### Table of point defects in crystals that contain tellurium with their distance to the site's neighbours and substitution energy

The following table collects calculated distance to the site's neighbours and substitution energy for 11 point defects in crystals that contain tellurium. We obtain them with PET-OMAD-S in UPET.

```
crystal     crystal structure                            defect  mean distance to neighbours (Å)  substitution energy (eV)
InCuTe2                 I-42d        Al-doped, cell of 32 atoms                           2.6635                    −0.209
HfSnTe2S2                Imma        Bi-doped, cell of 24 atoms                           2.7818                     0.696
Te                     P3_221        Se-doped, cell of 27 atoms                           2.7410                     0.004
TiTeS                       –  P-doped, sheet, cell of 36 atoms                           2.3877                     1.637
CdHgTeSe                  R3m        In-doped, cell of 28 atoms                           2.7483                    −0.012
Zn2TeSe                  P3m1         P-doped, cell of 36 atoms                           2.2904                     1.354
CdSiTeC                  P3m1         B-doped, cell of 36 atoms                           1.4297                     0.405
ZnCu2GeTe4                I-4        In-doped, cell of 40 atoms                           2.7849                    −0.626
Mg3Ag2Te4               P-43m        Bi-doped, cell of 36 atoms                           2.8419                     1.970
RhTe2                    Pa-3         P-doped, cell of 24 atoms                           2.5113                    −0.059
CdTe              zinc blende        Ga-doped, cell of 32 atoms                           2.6685                     0.478
```

The smallest distance to the site's neighbours belongs to B-doped CdSiTeC (1.4297 Å), the largest distance to the site's neighbours to Bi-doped Mg3Ag2Te4 (2.8419 Å). In this table, the substitution energy and the distance to the site's neighbours show no clear relation.

The defect energies refer to neutral defects, with atoms exchanged with the pure elements.